Results for crystals of four elements: maximum zone-centre phonon frequency without LO shift, mean nearest-neighbour distance, density and minimum optical phonon frequency

Listed below are the maximum zone-centre phonon frequency without LO shift, mean nearest-neighbour distance, density and minimum optical phonon frequency of 8 crystals of four elements. The numbers come from calculations with PET-OMat-S as the method and UPET 0.3.1 as the code.

```
crystal             max. phonon at Γ, no LO shift (cm⁻¹)  mean nearest-neighbour distance (Å)  density (g/cm³)  min. optical phonon at Γ (cm⁻¹)
ZnFeCuMo (P4mm)                                   253.39                               2.5939             8.73                            122.4
Fe3CoNi7Pd (Pmm2)                                 274.46                               2.4849             9.02                            107.2
VW3Si7Ge (Cm)                                     421.21                               2.6036             8.80                             97.7
Mn3Co3Ni2N2 (Pmmm)                                687.00                               2.0193             7.55                             93.7
Cd5TeSe2S2 (R3m)                                  267.69                               2.6369             5.12                             23.3
Ca2SnPCl3 (P4/mmm)                                233.85                               2.8217             2.92                            −37.3
Si4Ge2Sn3C5 (Cm)                                  912.63                               2.0528             5.09                            −85.9
Na2PbPN (P4/mmm)                                  431.08                               2.5101             4.96                           −110.2
```

In the minimum optical phonon frequency column, the top value is found for ZnFeCuMo and the bottom value for Na2PbPN, 122.4 cm⁻¹ and −110.2 cm⁻¹ respectively. Crystals with a higher minimum optical phonon frequency tend to have a higher density as well. ZnFeCuMo and Fe3CoNi7Pd go against this tendency: ZnFeCuMo has the higher minimum optical phonon frequency (122.4 cm⁻¹ against 107.2 cm⁻¹), yet its density is lower, 8.73 g/cm³ against 9.02 g/cm³.

By convention, the table gives imaginary phonon frequencies as negative values. A structure with an imaginary frequency is not stable in the form in which it was computed.